**Density of states near the Fermi level and net spin moment per atom of crystals of space group Im-3m**

Listed are 14 crystals of space group Im-3m and their density of states near the Fermi level and net spin moment per atom. The calculations used PBE and were carried out in FLEUR. The crystal structures were relaxed beforehand with PBEsol.

| crystal | DOS within 0.2 eV of the Fermi level (states/eV per atom) | net moment per atom (μB) |
|---|---|---|
| Mn3AlCo4 | 0.56 | 1.50 |
| Ti4Al3Ru | 1.32 | 0.00 |
| Fe7Ru | 1.01 | 2.11 |
| Co7Ru | 1.39 | 1.70 |
| Fe7Co | 0.85 | 2.20 |
| Mn3AlPt4 | 0.56 | 1.62 |
| Ti3Co5 | 1.41 | 0.34 |
| Cu3Ru5 | 1.41 | 0.39 |
| Ni7Ru | 1.66 | 0.53 |
| Ti3Ru5 | 0.90 | 0.19 |
| Mn3AlIr4 | 0.64 | 1.49 |
| Ti3Fe5 | 0.63 | 0.53 |
| FeMo7 | 0.67 | 0.25 |
| Mn3AlNi4 | 0.78 | 1.61 |

At one end of the net spin moment per atom column stands Fe7Co with 2.20 μB. At the other end stands Ti4Al3Ru with 0.00 μB. Between the density of states near the Fermi level and the net spin moment per atom, this table shows no clear connection.